# Crystals of space group P-6m2: maximum zone-centre phonon frequency without LO shift and elastic constant C11

The table lists the maximum zone-centre phonon frequency without LO shift and elastic constant C11 of 13 crystals of space group P-6m2. All values were calculated with PET-OMat-S in UPET.

| crystal | max. phonon at Γ, no LO shift (cm⁻¹) | C11 (GPa) |
|---|---|---|
| Cs2SnPCl | 212 | 28 |
| Sc2InBi3 | 198 | 49 |
| La2ZnP2Te | 423 | 63 |
| Zn3Pt3Sn2 | 197 | 75 |
| RbAl6Au4 | 290 | 120 |
| Ni2PI | 282 | 132 |
| Zr6GaSn | 209 | 145 |
| ZrWSi2 | 445 | 184 |
| Co3Ni2Cu3 | 312 | 235 |
| ZrCo6SiGe5 | 387 | 291 |
| TaNbGaCo3 | 361 | 331 |
| Ti3CrN4 | 592 | 420 |
| NbMo2CN2 | 605 | 604 |

No crystal in the table has a maximum zone-centre phonon frequency without LO shift above that of NbMo2CN2, which is 605 cm⁻¹. None has a maximum zone-centre phonon frequency without LO shift below that of Zn3Pt3Sn2, which is 197 cm⁻¹. Where the maximum zone-centre phonon frequency without LO shift is higher, the elastic constant C11 is usually higher too. La2ZnP2Te and Zr6GaSn form an exception. La2ZnP2Te has the higher maximum zone-centre phonon frequency without LO shift of the two, with 423 cm⁻¹ against 209 cm⁻¹. Its elastic constant C11, however, is lower, with 63 GPa against 145 GPa. Another counterexample involves Cs2SnPCl and Zn3Pt3Sn2. Of the two, Cs2SnPCl has the higher maximum zone-centre phonon frequency without LO shift: 212 cm⁻¹, while Zn3Pt3Sn2 has 197 cm⁻¹. Still, Cs2SnPCl has an elastic constant C11 of 28 GPa, which is lower than the 75 GPa of Zn3Pt3Sn2. The 3 crystals that contain tin have a mean maximum zone-centre phonon frequency without LO shift of 206 cm⁻¹. The remaining crystals have a mean of 390 cm⁻¹.